This entry collects Debye temperature and maximum zone-centre phonon frequency without LO shift for 8 crystals that contain iron. The values come from PBE calculations carried out in Quantum ESPRESSO.

```
crystal,structure,elastic Debye temperature (K),"max. phonon at Γ, no LO shift (cm⁻¹)"
FeNi3,Cu3Au type,503,272.48
NbFeSb,half-Heusler,391,257.89
FePt3,Cu3Au type,297,182.70
TaFeSb,half-Heusler,358,267.77
FePd3,Cu3Au type,346,212.29
VFeSb,half-Heusler,364,272.35
FeCo,CsCl type,501,246.15
TaNbAl2Fe4,R-3m,541,332.74
```

The highest maximum zone-centre phonon frequency without LO shift here belongs to TaNbAl2Fe4 (332.74 cm⁻¹), and the lowest to FePt3 (182.70 cm⁻¹). There is a broad tendency for the Debye temperature and the maximum zone-centre phonon frequency without LO shift to rise together, with some exceptions. FeCo and TaFeSb run against this trend. The Debye temperature of FeCo is higher (501 K versus 358 K), while its maximum zone-centre phonon frequency without LO shift is lower (246.15 cm⁻¹ versus 267.77 cm⁻¹). For FeNi3 272.48 cm⁻¹, FePd3 212.29 cm⁻¹, FePt3 182.70 cm⁻¹, which differ only in one element taken from successive rows of the same group, the maximum zone-centre phonon frequency without LO shift drops each time.